**Calculated volume per atom and density for crystals that contain titanium**

Below you will find volume per atom and density of 9 crystals that contain titanium. The numbers come from r2SCAN+rVV10 calculations run in VASP 6.6.1. Unlike the other columns, mean atomic mass follows from the chemical formula alone.

| crystal | structure | mean atomic mass (u) | volume per atom (Å³) | density (g/cm³) |
|---|---|---|---|---|
| Ti3Ir3Si2Ge | P-62m | 94.3 | 14.73 | 10.638 |
| TiMoTe2Se2 | P3m1 | 92.8 | 24.07 | 6.405 |
| TiBrN | Pmmn | 47.3 | 18.25 | 4.300 |
| TiMoSi4 | F222 | 42.7 | 13.61 | 5.209 |
| Ti3AsO2 | P-3m1 | 41.8 | 11.91 | 5.821 |
| Sr2ZrTiO6 | Pmm2 | 41.0 | 13.18 | 5.169 |
| Ti2GeO2 | I-4m2 | 40.1 | 15.90 | 4.186 |
| TiCl3 | R-3 | 38.6 | 22.42 | 2.855 |
| MgTiGe2O5 | P3m1 | 33.0 | 13.99 | 3.924 |

- In most cases a higher density goes along with a higher mean atomic mass.
- The trend breaks for Ti3AsO2 and TiBrN. With 5.821 g/cm³ against 4.300 g/cm³, the density of Ti3AsO2 is higher, while its mean atomic mass of 41.8 u is lower than the 47.3 u of TiBrN.
- TiBrN has the heavier atoms, yet it is the less dense of the two. The reason is that its atoms take up more room, 18.25 Å³ per atom against 11.91 Å³ for Ti3AsO2.
- The density is highest for Ti3Ir3Si2Ge, at 10.638 g/cm³, and lowest for TiCl3, at 2.855 g/cm³.